For 12 crystals that contain oxygen, I computed the effective electron mass, density, band gap and mean nearest-neighbour distance with the unnamed plane-wave code at the rVV10+U level, and the results are collected in the following table.

| crystal | electron mass (mₑ) | density (g/cm³) | band gap (eV) | mean nearest-neighbour distance (Å) |
|---|---|---|---|---|
| ZrHf3O8 (I-42m) | 0.919 | 9.040 | 4.38 | 2.0824 |
| YTiAl2O6 (I-42m) | 1.480 | 4.778 | 2.45 | 1.9582 |
| Hf3TiO8 (I-42m) | 3.654 | 8.707 | 3.59 | 1.9974 |
| Hf3SnO8 (I-42m) | 0.621 | 9.275 | 3.41 | 2.0564 |
| BaSrZrTiO6 (Pmmm) | 0.693 | 5.527 | 2.49 | 2.1889 |
| BaSrZrPbO6 (Pmmm) | 0.303 | 6.655 | 1.38 | 2.2813 |
| KLaSn2O6 (P4/mmm) | 0.186 | 6.079 | 1.06 | 2.2151 |
| BaSrZrHfO6 (Pmmm) | 0.511 | 6.625 | 3.43 | 2.2686 |
| ZrTiPb2O6 (Pmm2) | 0.322 | 7.594 | 2.37 | 2.0658 |
| YScAl2O6 (I-42m) | 1.116 | 4.704 | 2.95 | 1.9582 |
| YAl2BiO6 (I-42m) | 0.310 | 6.906 | 2.66 | 2.0143 |
| HfTiPb2O6 (Pmm2) | 0.316 | 8.726 | 2.39 | 2.0706 |

Crystals with a larger effective electron mass mostly have a larger band gap as well. YTiAl2O6 does not fit this tendency: its effective electron mass is larger than that of BaSrZrHfO6 (1.480 mₑ against 0.511 mₑ), yet its band gap is smaller (2.45 eV against 3.43 eV).